For 11 crystals that contain oxygen, the band gap and volume per atom were calculated with PBE+U. The calculations were done in Quantum ESPRESSO. The table shows the results. The mean atomic mass follows from the formula alone. No calculation was needed for it.

```
crystal          structure  band gap (eV)  volume per atom (Å³)  mean atomic mass (u)
Li4Ti2SiGeO10        P-4m2            3.7                  10.9                    21
Si2N2O              Cmc2_1            4.9                  12.2                    20
ZnO            zinc blende            1.0                  12.4                    41
Hf2TiGeO8               P2            3.3                  12.8                    50
HfTiO4                P2/c            3.1                  13.1                    48
BiVO4               P4/nbm            1.6                  13.0                    54
ZnO               wurtzite            1.1                  12.4                    41
SrTiO3                 R3m            2.2                  12.4                    37
MgZnO2              Pmn2_1            2.1                  12.3                    30
Ba2TiSnO6             Amm2            1.8                  14.1                    54
BaTiO3                Amm2            2.3                  13.4                    47
```

The table spans values of the volume per atom from 10.9 Å³ to 14.1 Å³. The top value is found for Ba2TiSnO6. The bottom value is found for Li4Ti2SiGeO10. When the mean atomic mass is higher, the volume per atom is usually larger too. Comparing Hf2TiGeO8 and BaTiO3 shows an exception. The mean atomic mass is higher for Hf2TiGeO8 (50 u) than for BaTiO3 (47 u). The volume per atom, however, is smaller for Hf2TiGeO8 (12.8 Å³) than for BaTiO3 (13.4 Å³).